# The transverse speed of sound, minimum optical phonon frequency and Poisson's ratio of crystals that contain zinc

This table gathers transverse speed of sound, minimum optical phonon frequency and Poisson's ratio for 19 crystals that contain zinc. All of them came from MACE-MPA-0+D3(BJ) calculations run in MACE.

```
crystal,transverse speed of sound (km/s),min. optical phonon at Γ (cm⁻¹),Poisson's ratio
MgZn3CdO5 (R3m),2.551,42.7,0.37
Zn3Cd3Se5S (P3m1),1.789,20.0,0.36
ZnCdGeO4 (Pmma),2.968,23.2,0.33
MgZn2CdO4 (Amm2),2.173,38.6,0.39
Mg4Zn3O7 (R-3m),4.226,69.8,0.28
Mg2ZnCd2S5 (Imm2),2.232,38.4,0.37
MgZn4O5 (R3m),2.876,57.4,0.36
Zn3Cd5S8 (Cm),2.027,32.8,0.36
ZnAl6SiN8 (Pm),5.464,126.4,0.26
MgZn2Sn3O6 (Pm),2.140,54.2,0.33
Zn2TeSe (P3m1),1.923,42.3,0.33
ZnIn6SiN8 (Pm),2.743,61.1,0.32
Zn3CdO4 (R3m),2.271,42.1,0.38
CaZn3O4 (R-3m),3.084,88.4,0.35
Zn2Al3GaO8 (Cm),3.769,105.9,0.34
Zn5CdSe2S4 (P3m1),2.328,29.2,0.34
Zn5Hg3O8 (Pm),1.728,16.8,0.40
MgZnFeH6 (F-43m),3.769,101.4,0.30
ZnGa4CdO8 (F-43m),3.112,119.0,0.34
```

The highest minimum optical phonon frequency belonged to ZnAl6SiN8 (126.4 cm⁻¹), the lowest to Zn5Hg3O8 (16.8 cm⁻¹). The transverse speed of sound and the minimum optical phonon frequency tended to go up together in this table.

Not every pair followed this tendency. ZnCdGeO4 had the higher transverse speed of sound (2.968 km/s against 2.140 km/s for MgZn2Sn3O6), yet its minimum optical phonon frequency was lower: 23.2 cm⁻¹ against 54.2 cm⁻¹. The 4 crystals that contain sulfur had a mean minimum optical phonon frequency of 30.1 cm⁻¹, the rest one of 66.0 cm⁻¹.